Listed below are 8 crystals of space group P3m1 together with their maximum zone-centre phonon frequency without LO shift and elastic constant C11. These quantities were computed at the PET-OMAD-S level, and UPET was used for all calculations.

| crystal | max. phonon at Γ, no LO shift (cm⁻¹) | C11 (GPa) |
|---|---|---|
| Ti2NbCN2 | 667 | 463 |
| AlGa2Sb2P | 339 | 97 |
| LuInN2 | 529 | 173 |
| Al4Sb3As | 344 | 95 |
| Ga5BSb2N4 | 975 | 192 |
| MgBeSe2 | 498 | 89 |
| ZrTi2W3N6 | 914 | 515 |
| GaB2Sb3 | 577 | 131 |

On the whole, crystals with a higher elastic constant C11 are found to have a higher maximum zone-centre phonon frequency without LO shift. A deviation is observed for AlGa2Sb2P compared with MgBeSe2. Its elastic constant C11 is higher (97 GPa against 89 GPa), but its maximum zone-centre phonon frequency without LO shift (339 cm⁻¹) is lower than that of MgBeSe2 (498 cm⁻¹). The lowest elastic constant C11 is obtained for MgBeSe2, with 89 GPa, and the highest for ZrTi2W3N6, with 515 GPa. For the 4 crystals that contain nitrogen, the elastic constant C11 averages 336 GPa, against 103 GPa for all other entries.